### Lattice parameter a and net spin moment per atom calculated for crystals of space group Fm-3m that contain iron

We report here the lattice parameter a and net spin moment per atom of 11 crystals of space group Fm-3m that contain iron, as calculated at the r2SCAN level in the unnamed plane-wave code.

```
crystal    a (Å)  net moment per atom (μB)
Sr2FeBiO6   8.11                      0.50
TaFePb2O6   8.00                      0.50
Ba2TaFeO6   8.12                      0.50
Fe7Ru       7.38                      2.67
MnFePt6     7.80                      1.20
Ba2FeMoO6   8.06                      0.40
MnFeNi6     7.06                      1.37
Fe7Ni       7.25                      2.55
Sr2TiFeO6   7.74                      0.40
MnFePd6     7.76                      1.18
MnFe7       7.36                      2.92
```

Values of the lattice parameter a range from 7.06 Å for MnFeNi6 to 8.12 Å for Ba2TaFeO6. In general, the net spin moment per atom tends to be smaller where the lattice parameter a is larger. This tendency is not without exceptions. Sr2FeBiO6 has a larger lattice parameter a than Sr2TiFeO6 (8.11 Å against 7.74 Å), yet its net spin moment per atom is larger (0.50 μB against 0.40 μB). The mean lattice parameter a is 8.01 Å for the 5 crystals that contain oxygen and 7.43 Å for those that do not. The series MnFeNi6 7.06 Å, MnFePd6 7.76 Å, MnFePt6 7.80 Å differs only in one element, taken successively down a group, and the lattice parameter a rises monotonically along it.